### Calculated maximum atomic spin moment, mean nearest-neighbour distance and density of crystals of space group I4/m

The table lists maximum atomic spin moment, mean nearest-neighbour distance and density for 6 crystals of space group I4/m, calculated with HSE06 in the unnamed code. The mean atomic mass is not a calculated result. It follows from the formula.

| crystal | max. spin moment of an atom (μB) | mean nearest-neighbour distance (Å) | density (g/cm³) | mean atomic mass (u) |
|---|---|---|---|---|
| Ca2LiRuO6 | 0.66 | 1.981 | 4.287 | 28.42 |
| Sr2LiRuO6 | 0.64 | 2.023 | 5.282 | 37.92 |
| Sr2CaRuO6 | 1.19 | 2.068 | 5.081 | 41.24 |
| Mg4VO5 | 2.38 | 2.087 | 4.006 | 22.82 |
| CrPd4 | 3.67 | 2.701 | 10.526 | 95.54 |
| CrPt4 | 3.57 | 2.719 | 18.244 | 166.46 |

A larger maximum atomic spin moment tends to go with a larger mean nearest-neighbour distance. Ca2LiRuO6 and Sr2LiRuO6 break the pattern. The maximum atomic spin moment of Ca2LiRuO6 is larger (0.66 μB against 0.64 μB), but its mean nearest-neighbour distance is smaller (1.981 Å against 2.023 Å).